### Results for crystals that contain sulfur: density and mean nearest-neighbour distance

We calculated the density and mean nearest-neighbour distance of 20 crystals that contain sulfur with PBE+D3(BJ) in VASP and give the results in the table. The column for mean atomic mass is taken from the formula alone.

| crystal | mean atomic mass (u) | density (g/cm³) | mean nearest-neighbour distance (Å) |
|---|---|---|---|
| Bi3SbTe3S3 (R3m) | 123 | 7.1 | 2.9138 |
| Re4Te2Se5S (Pm) | 119 | 9.6 | 2.5072 |
| WMoTe3S (Pmn2_1) | 116 | 8.5 | 2.6164 |
| Re2TeSe2S (P-3m1) | 115 | 9.6 | 2.5072 |
| TiPtTe3S (Pm) | 110 | 7.8 | 2.5491 |
| Nb2Te2SeS (P3m1) | 92 | 6.7 | 2.6159 |
| NbW3Se4S4 (Pm) | 91 | 8.0 | 2.4540 |
| TaMoSe2S2 (P3m1) | 83 | 7.2 | 2.4764 |
| Cd3Bi2S2Cl8 (C2/m) | 74 | 4.7 | 2.6162 |
| Zr4Se5S3 (P3m1) | 71 | 5.1 | 2.6485 |
| Ge2Se3S (Cm) | 69 | 4.2 | 2.3229 |
| ReMo3S8 (Pm) | 61 | 5.9 | 2.3912 |
| GaIn3S6 (R3) | 61 | 4.8 | 2.4948 |
| TiVW2S8 (Pmm2) | 60 | 5.8 | 2.3802 |
| HfMo3S8 (P-6m2) | 60 | 5.5 | 2.4349 |
| Zr2SeS3 (Cm) | 60 | 4.4 | 2.5439 |
| VMoS4 (Pmmn) | 46 | 4.5 | 2.3496 |
| NiPS3 (C2/m) | 37 | 3.5 | 2.1202 |
| ScHS2 (Cmc2_1) | 28 | 2.4 | 1.9481 |
| NaHS (R3m) | 19 | 1.9 | 1.7495 |

Split by whether they contain tellurium, the crystals give mean densities of 8.2 g/cm³ (the 6 that do) and 4.8 g/cm³ (the rest). On the whole, the density rises with the mean atomic mass: where the mean atomic mass is higher, the density tends to be higher too. This does not hold for Cd3Bi2S2Cl8 against TiVW2S8. With 74 u its mean atomic mass is higher than the 60 u of TiVW2S8, but its density is lower: 4.7 g/cm³ compared with 5.8 g/cm³. Cd3Bi2S2Cl8 has the heavier atoms but still the lower density. This follows from the larger volume per atom in Cd3Bi2S2Cl8: 26.10 Å³, against 17.36 Å³ in TiVW2S8. Density is mean atomic mass over volume per atom, and the volume difference outweighs the mass difference. Ge2Se3S and HfMo3S8 also go against the trend. Ge2Se3S has the higher mean atomic mass (69 u against 60 u), yet its density is lower (4.2 g/cm³ against 5.5 g/cm³). Volume per atom: 27.53 Å³ for Ge2Se3S, 18.18 Å³ for HfMo3S8. This explains why Ge2Se3S is the less dense of the two although its atoms are heavier. Density is mass over volume, and here the volume wins.